### Band gap and density for a set of crystals that contain indium

The table lists the band gap and density of 8 crystals that contain indium, calculated with PBE+U in the unnamed code.

| crystal | band gap (eV) | density (g/cm³) |
|---|---|---|
| InGaZnO4 (Imma) | 1.54 | 6.194 |
| GaInCu2O4 (P-3m1) | 0.83 | 6.055 |
| MnInO3 (P6_3/mmc) | 0.00 | 5.901 |
| Zn2AlGa2InO8 (C2/m) | 2.15 | 5.746 |
| LiInO2 (R-3m) | 2.25 | 5.649 |
| AlInCu2O4 (P-3m1) | 1.43 | 5.607 |
| Li3In2CoO6 (C2/m) | 2.92 | 5.414 |
| Li3InCo2O6 (C2/m) | 2.61 | 5.198 |

As a rule, a higher density goes with a smaller band gap, though the pattern is not strict. InGaZnO4 and MnInO3 go against this tendency. The density of InGaZnO4 is higher (6.194 g/cm³ against 5.901 g/cm³), while its band gap is larger: 1.54 eV against 0.00 eV. The band gap ranges from 0.00 eV for MnInO3 to 2.92 eV for Li3In2CoO6.

These calculations say nothing about whether each crystal can be made, and some of the crystals exist only on paper.